The table below lists the density and mean nearest-neighbour distance of 21 crystals of space group P3m1. I calculated all values with PBEsol in SIESTA 5.4.2.

```
crystal     density (g/cm³)  mean nearest-neighbour distance (Å)
Al3SbAsP               3.50                                2.461
ScGaAsP                3.74                                2.445
SiGe                   3.85                                2.405
SrGeCO                 4.12                                2.115
MgZn3Se2S2             4.23                                2.376
MgZn2Te3               4.90                                2.676
In3SbAs2               5.52                                2.682
Ge2Sn9C                5.62                                2.608
LaAgSO                 5.65                                2.411
Zn2CdO3                6.12                                1.994
VInSnC                 6.33                                2.148
CdHgTeS                6.51                                2.615
GaIn5N6                6.66                                2.115
ZnHg2Se3               7.37                                2.543
NbCrC                  7.41                                2.037
ZnHg2Te3               7.41                                2.709
Hg3Te2Se               8.19                                2.710
NbW2Mo3C6             10.90                                2.185
NbWCN                 11.89                                2.188
NiAuPdGe              12.25                                2.535
TaWN2                 13.30                                1.970
```

The highest density in the table belongs to TaWN2, at 13.30 g/cm³, and the lowest to Al3SbAsP, at 3.50 g/cm³. If I sort the crystals by mean nearest-neighbour distance, the densities show no clear pattern along the list. Of the crystals in the table, 3 contain tungsten. Their mean density is 12.03 g/cm³, while the others average 6.08 g/cm³.